Oxygen vacancies in crystals that contain oxygen: defect formation energy and maximum shift of a host atom

This table holds calculated defect formation energy and maximum shift of a host atom for 18 oxygen vacancies in crystals that contain oxygen. The method is SevenNet-0, the program SevenNet 0.13.0.

```json
[
  {"crystal": "Mg4ZnO5", "crystal structure": "R-3m", "defect": "O vacancy (site 2 of 3), cell of 39 atoms", "defect formation energy (eV)": 7.43, "max. shift of a host atom (Å)": 0.0},
  {"crystal": "MgZnO2", "crystal structure": "R-3m", "defect": "O vacancy (next to 6 Mg), cell of 31 atoms", "defect formation energy (eV)": 7.36, "max. shift of a host atom (Å)": 0.0},
  {"crystal": "NaAlO2", "crystal structure": "R-3m", "defect": "O vacancy, +1.2% biaxial strain in the (0001) plane, cell of 27 atoms", "defect formation energy (eV)": 7.80, "max. shift of a host atom (Å)": 0.0},
  {"crystal": "HfO2", "crystal structure": "I4_1/amd", "defect": "O vacancy, cell of 29 atoms", "defect formation energy (eV)": 7.10, "max. shift of a host atom (Å)": 0.1},
  {"crystal": "BaTi2As2O", "crystal structure": "P4/mmm", "defect": "O vacancy, cell of 23 atoms", "defect formation energy (eV)": 5.25, "max. shift of a host atom (Å)": 0.1},
  {"crystal": "YNbO4", "crystal structure": "P2/c", "defect": "O vacancy (3-fold site), cell of 23 atoms", "defect formation energy (eV)": 5.96, "max. shift of a host atom (Å)": 0.1},
  {"crystal": "SrSc2O4", "crystal structure": "Cmcm", "defect": "O vacancy (next to 4 Sc), cell of 41 atoms", "defect formation energy (eV)": 7.19, "max. shift of a host atom (Å)": 0.1},
  {"crystal": "SiO2", "crystal structure": "P4_2/mnm", "defect": "O vacancy, cell of 23 atoms", "defect formation energy (eV)": 7.28, "max. shift of a host atom (Å)": 0.2},
  {"crystal": "ZrHfO4", "crystal structure": "P-4m2", "defect": "O vacancy (site 2 of 2), −0.75% biaxial strain in the (001) plane, cell of 23 atoms", "defect formation energy (eV)": 6.23, "max. shift of a host atom (Å)": 0.2},
  {"crystal": "Si3GeO8", "crystal structure": "Cmmm", "defect": "O vacancy (site 3 of 3), cell of 23 atoms", "defect formation energy (eV)": 6.86, "max. shift of a host atom (Å)": 0.2},
  {"crystal": "Si2GeSnO8", "crystal structure": "Pm", "defect": "O vacancy (site 7 of 8), cell of 47 atoms", "defect formation energy (eV)": 3.54, "max. shift of a host atom (Å)": 0.2},
  {"crystal": "ScZn3AlO6", "crystal structure": "R3m", "defect": "O vacancy (site 2 of 6), cell of 32 atoms", "defect formation energy (eV)": 4.50, "max. shift of a host atom (Å)": 0.2},
  {"crystal": "K2SnO3", "crystal structure": "Pnma", "defect": "O vacancy (next to 1 Sn), cell of 23 atoms", "defect formation energy (eV)": 2.80, "max. shift of a host atom (Å)": 0.3},
  {"crystal": "Mg2AlInP2O10", "crystal structure": "P2_1", "defect": "O vacancy (site 5 of 10), cell of 31 atoms", "defect formation energy (eV)": 5.44, "max. shift of a host atom (Å)": 0.3},
  {"crystal": "HfTiSi2O8", "crystal structure": "P3", "defect": "O vacancy (site 3 of 4), cell of 35 atoms", "defect formation energy (eV)": 5.92, "max. shift of a host atom (Å)": 0.3},
  {"crystal": "Sc2AlGaO6", "crystal structure": "R3", "defect": "O vacancy (site 2 of 2), cell of 39 atoms", "defect formation energy (eV)": 5.72, "max. shift of a host atom (Å)": 0.6},
  {"crystal": "ZnAl4CdO8", "crystal structure": "F-43m", "defect": "O vacancy (next to 3 Al and 1 Cd), cell of 27 atoms", "defect formation energy (eV)": 5.26, "max. shift of a host atom (Å)": 0.8},
  {"crystal": "MgScGaO4", "crystal structure": "R3m", "defect": "O vacancy (next to 1 Ga and 3 Sc), cell of 27 atoms", "defect formation energy (eV)": 5.21, "max. shift of a host atom (Å)": 0.9}
]
```

The maximum shift of a host atom mostly falls as the defect formation energy rises: a higher defect formation energy tends to mean a smaller maximum shift of a host atom. Exceptions exist. For the O vacancy in Sc2AlGaO6, the defect formation energy is 5.72 eV and the maximum shift of a host atom 0.6 Å, for the O vacancy in Si2GeSnO8 they are 3.54 eV and 0.2 Å, so the defect formation energy of the O vacancy in Sc2AlGaO6 is higher while its maximum shift of a host atom is larger. Each defect is neutral, and its energy counts atoms as exchanged with the pure elements.